Calculated mean nearest-neighbour distance, band gap, electron affinity and ionisation energy of sheets that contain cadmium

For 7 sheets that contain cadmium, the mean nearest-neighbour distance, band gap, electron affinity and ionisation energy given below were calculated at the LDA level using SIESTA.

| crystal | form | mean nearest-neighbour distance (Å) | band gap (eV) | electron affinity (eV) | ionisation energy (eV) |
|---|---|---|---|---|---|
| Zn3CdCl8 | 2 layers | 2.461 | 4.364 | 3.55 | 7.92 |
| CdCl2 | parallel, Cl over a deeper Cl | 2.604 | 3.884 | 4.02 | 7.90 |
| Zn3CdBr8 | single layer | 2.601 | 3.561 | 3.34 | 6.90 |
| CdF2 | turned 180°, F over F | 2.221 | 3.508 | 5.49 | 8.99 |
| CdPb5O6 | single layer | 2.250 | 2.430 | 2.09 | 4.52 |
| CdI2 | parallel, I over Cd | 2.954 | 2.139 | 4.16 | 6.30 |
| CdNi2Br6 | single layer | 2.515 | 0.580 | 5.41 | 5.99 |

Of all entries, the mean nearest-neighbour distance is largest for CdI2, at 2.954 Å, and smallest for CdF2, at 2.221 Å. Within this set, the mean nearest-neighbour distance shows no consistent dependence on the ionisation energy.